For 18 crystals of space group P3m1, we calculate the elastic constant C13, elastic constant C12 and formation energy with SevenNet-0, running the calculations in SevenNet, and collect the results in the table below.

\begin{tabular}{lrrr}
\hline
crystal & C13 (GPa) & C12 (GPa) & formation energy (eV/atom) \\
\hline
LaLuY2O6 & 94.6 & 140.7 & -3.51 \\
YAl4GaN6 & 103.2 & 114.8 & -1.17 \\
GdScO3 & 79.2 & 156.5 & -3.44 \\
AuBS2 & 101.9 & 126.7 & 0.08 \\
Zn5PbTe6 & 26.6 & 29.3 & -0.46 \\
Ti2AlCu & 99.3 & 101.2 & -0.15 \\
Li6Tl5Cd & 20.9 & 18.3 & -0.21 \\
Ge7Pb & 34.2 & 30.1 & 0.08 \\
Ag2AuSn & 66.3 & 61.7 & 0.04 \\
InNi2AuBi & 73.5 & 100.5 & -0.04 \\
Al3NiPt & 97.8 & 114.3 & -0.81 \\
ZnCo3Si5 & 129.3 & 155.1 & -0.37 \\
AlCuAg & 88.5 & 93.7 & -0.06 \\
Al4Ni5Cu3 & 105.7 & 131.8 & -0.43 \\
In6AsP5 & 34.6 & 39.9 & -0.21 \\
Zn4SiGeO8 & 82.9 & 119.0 & -1.71 \\
TiTaNb2Co8 & 166.5 & 179.9 & -0.24 \\
Li6AlIn5 & 25.7 & 29.5 & -0.25 \\
\hline
\end{tabular}

No crystal here has an elastic constant C13 above that of TiTaNb2Co8, 166.5 GPa, and none falls below that of Li6Tl5Cd, 20.9 GPa. Crystals with a higher elastic constant C12 mostly have a higher elastic constant C13 as well.

The trend does not hold for GdScO3 and YAl4GaN6. The elastic constant C12 of GdScO3 (156.5 GPa) exceeds that of YAl4GaN6 (114.8 GPa), while the elastic constant C13 of GdScO3 (79.2 GPa) is lower than the 103.2 GPa of YAl4GaN6. The mean elastic constant C13 reaches 44.6 GPa in the 3 crystals that contain indium and 86.5 GPa in the remaining crystals. Whether every one of these crystals can be made is a question such calculations leave open. Some exist only on paper.